Point defects in crystals that contain tellurium: gap between filled and empty levels, maximum shift of a host atom and outward shift of the neighbours

Using VASP with PBE, the gap between filled and empty levels, maximum shift of a host atom and outward shift of the neighbours were calculated for 11 point defects in crystals that contain tellurium. The table below shows what came out.

| crystal | crystal structure | defect | gap between filled and empty levels (eV) | max. shift of a host atom (Å) | mean outward shift of neighbours (Å) |
|---|---|---|---|---|---|
| Sb2Te3 | – | Sb-on-Te antisite (3-fold site), sheet, cell of 35 atoms | 0.0 | 0.2 | -0.1 |
| ZnCdHgTe3 | P3m1 | Te vacancy (next to 1 Cd and 3 Hg), cell of 23 atoms | 0.8 | 2.7 | -0.3 |
| Bi2Sb2Te3Se3 | – | Te-on-Se antisite (next to 1 Bi and 2 Sb), sheet, cell of 20 atoms | 0.7 | 0.1 | 0.0 |
| SnSb2Te4 | – | Sn vacancy, sheet, cell of 27 atoms | 0.0 | 0.4 | -0.1 |
| Cd8TeSe7 | Cm | Cd vacancy (site 3 of 8), cell of 31 atoms | 0.0 | 0.4 | -0.2 |
| KLiTe | P4/nmm | Te vacancy, −1% biaxial strain in the (001) plane, cell of 23 atoms | 0.7 | 0.0 | 0.0 |
| LiSbTe2 | R-3m | Li-on-Sb antisite, −1% biaxial strain in the (0001) plane, cell of 28 atoms | 0.0 | 0.3 | -0.1 |
| SrMgTeSe | R3m | Mg vacancy, cell of 27 atoms | 0.0 | 0.2 | 0.2 |
| BiSbTe3 | – | Te-on-Bi antisite, sheet, cell of 35 atoms | 0.0 | 0.1 | -0.1 |
| BiSbTe2Se | – | Sb vacancy (next to 6 Te), sheet, cell of 19 atoms | 0.0 | 2.4 | -0.5 |
| Mg7Te6Se | R-3m | Mg vacancy (site 4 of 4), cell of 41 atoms | 0.0 | 0.1 | 0.0 |

There is a tendency in the table: where the outward shift of the neighbours is larger, the maximum shift of a host atom is usually smaller. It is a tendency, not a strict law, so some crystals may not follow it. The Mg vacancy in SrMgTeSe does not follow this pattern. Its outward shift of the neighbours of 0.2 Å is larger than the -0.1 Å of the Te-on-Bi antisite in BiSbTe3, yet its maximum shift of a host atom, 0.2 Å, is larger than that of the Te-on-Bi antisite in BiSbTe3 (0.1 Å). Of all the crystals in the table, the Te vacancy in ZnCdHgTe3 has the largest maximum shift of a host atom, at 2.7 Å, and the Te vacancy in KLiTe has the smallest maximum shift of a host atom, at 0.0 Å.